## The distance to the site's neighbours and substitution energy of silicon-doped crystals from calculations

In this section we compare 11 silicon-doped crystals. With r2SCAN in VASP, we calculate their distance to the site's neighbours and substitution energy, which the table lists.

| crystal | crystal structure | defect | mean distance to neighbours (Å) | substitution energy (eV) |
|---|---|---|---|---|
| Ga5InN6 | P3m1 | Si-doped, cell of 36 atoms | 1.79 | 0.0 |
| ScAl3C3 | P6_3/mmc | Si-doped, cell of 42 atoms | 1.93 | 0.6 |
| GaInO3 | R3c | Si-doped, cell of 40 atoms | 1.84 | -0.5 |
| Al3CoNiRu | P3m1 | Si-doped, cell of 36 atoms | 2.65 | 0.4 |
| Al5Co2 | P6_3/mmc | Si-doped, cell of 28 atoms | 2.77 | 0.5 |
| In3SbAs2 | P3m1 | Si-doped, cell of 24 atoms | 2.58 | 1.1 |
| Nb3Al | Pm-3n | Si-doped, cell of 32 atoms | 2.84 | -0.8 |
| GaPbBO4 | Pnma | Si-doped, cell of 28 atoms | 1.82 | -0.5 |
| AlB2 | P6/mmm | Si-doped, cell of 24 atoms | 2.40 | 2.3 |
| Al5BN6 | R3 | Si-doped, cell of 48 atoms | 1.77 | 1.6 |
| Hf2InC | P6_3/mmc | Si-doped, cell of 32 atoms | 2.45 | 3.3 |

We find no clear connection between the substitution energy and the distance to the site's neighbours of these crystals. The substitution energy ranges from -0.8 eV for Si-doped Nb3Al up to 3.3 eV for Si-doped Hf2InC. Taking the 3 crystals that contain gallium as one group, we obtain a mean substitution energy of -0.3 eV. The other crystals give 1.1 eV. These energies describe neutral defects, with atoms exchanged with the pure elements.